Calculations with UPET at the PET-MAD-S 1.6 level supply the Young's modulus, volume per atom and density of the 15 crystals of four elements assembled in the table.

| crystal | structure | Young's modulus (GPa) | volume per atom (Å³) | density (g/cm³) |
|---|---|---|---|---|
| Zr2W3MoN6 | Cm | 397.8 | 10.800 | 11.7 |
| Cs2TeICl5 | I4mm | 15.1 | 35.432 | 3.6 |
| TiTa2CN2 | Amm2 | 394.1 | 11.401 | 10.9 |
| CuAgSb2S4 | Pmn2_1 | 47.3 | 22.424 | 5.0 |
| AlGa4In3As8 | P3m1 | 85.4 | 24.917 | 5.2 |
| Ga2In3As2P3 | Imm2 | 89.2 | 24.425 | 4.9 |
| Hf3Rh3SiGe2 | P-6 | 211.3 | 16.059 | 11.7 |
| Ti2MoSi2C5 | R3m | 241.0 | 11.947 | 4.3 |
| Ba3HfSn2O9 | P-3m1 | 255.5 | 14.258 | 7.5 |
| Al2GaIn2N5 | Cm | 238.3 | 12.467 | 5.6 |
| CdCu2SiSe4 | Aem2 | 51.8 | 22.854 | 5.3 |
| Zn2CdHgS4 | Cm | 56.1 | 22.520 | 5.3 |
| In2BSb2As | Imm2 | 68.3 | 26.205 | 5.9 |
| Al3Ga2SbP4 | Cm | 106.2 | 21.947 | 3.5 |
| NbVMoSi6 | P2 | 348.4 | 13.373 | 5.6 |

Taken together, the entries show the volume per atom falling as the Young's modulus grows in most cases, so that a higher Young's modulus mostly goes with a smaller volume per atom. A counterexample is provided by AlGa4In3As8, whose Young's modulus is higher than that of CuAgSb2S4 (85.4 GPa against 47.3 GPa) while its volume per atom is larger (24.917 Å³ against 22.424 Å³). The comparison of Ga2In3As2P3 with Zn2CdHgS4 also breaks the pattern: with 89.2 GPa against 56.1 GPa, Ga2In3As2P3 has the higher Young's modulus of the two, while its volume per atom (24.425 Å³) is larger than that of Zn2CdHgS4 (22.520 Å³). The 3 crystals that contain nitrogen have a mean Young's modulus of 343.4 GPa, compared with 131.3 GPa for the remainder. Of the crystals in the table, Zr2W3MoN6 has the highest Young's modulus, at 397.8 GPa, while Cs2TeICl5 has the lowest, at 15.1 GPa.